# Results: density of states near the Fermi level and Fermi velocity of crystals of three elements

For 16 crystals of three elements, we calculated the density of states near the Fermi level and Fermi velocity with r2SCAN in VASP, and the results are collected below. Before these calculations, all structures had been relaxed using PBEsol. The mean atomic mass is not a calculated result. It follows directly from the chemical formula.

| crystal | DOS within 0.2 eV of the Fermi level (states/eV per atom) | mean atomic mass (u) | mean Fermi velocity (×10⁵ m/s) |
|---|---|---|---|
| FeNiO2 (P4/mmm) | 0.617 | 37 | 1.5 |
| NbMoN2 (P3m1) | 0.562 | 54 | 3.3 |
| Zr2NiPd (P4/mmm) | 1.107 | 87 | 3.7 |
| CuBiTe2 (R3m) | 0.353 | 132 | 4.1 |
| TiSnS (P3m1) | 0.530 | 66 | 4.2 |
| TaVC2 (P-6m2) | 0.535 | 64 | 4.7 |
| VSnN2 (R-3m) | 0.335 | 49 | 4.9 |
| Zn2PF (R-3m) | 0.153 | 45 | 5.0 |
| VWN2 (P-3m1) | 0.475 | 66 | 5.1 |
| PdPtTe2 (P-3m1) | 0.489 | 139 | 5.8 |
| TaVSi2 (Immm) | 0.530 | 72 | 5.9 |
| CdAuSn2 (P-3m1) | 0.348 | 137 | 8.9 |
| MgPbBi2 (P4/mmm) | 0.470 | 162 | 9.6 |
| AuPdSn2 (P-3m1) | 0.322 | 135 | 10.2 |
| LiAuSn2 (P-3m1) | 0.334 | 110 | 10.4 |
| MgCdAg2 (Heusler) | 0.249 | 88 | 14.4 |

Of all the entries, MgCdAg2 comes out with the highest Fermi velocity (14.4 ×10⁵ m/s) and FeNiO2 with the lowest Fermi velocity (1.5 ×10⁵ m/s). Broadly speaking, crystals whose Fermi velocity is higher mostly have a lower density of states near the Fermi level.

One exception is MgPbBi2 against Zn2PF: MgPbBi2 has the higher Fermi velocity (9.6 ×10⁵ m/s against 5.0 ×10⁵ m/s), yet its density of states near the Fermi level is higher, at 0.470 states/eV per atom compared with 0.153 states/eV per atom. Another counter-example: although TaVSi2 has a higher Fermi velocity than CuBiTe2 (5.9 ×10⁵ m/s and 4.1 ×10⁵ m/s respectively), its density of states near the Fermi level is higher, at 0.530 states/eV per atom compared with 0.353 states/eV per atom. Taking only the 3 crystals that contain gold, the mean Fermi velocity is 9.8 ×10⁵ m/s. For the others it is 5.6 ×10⁵ m/s.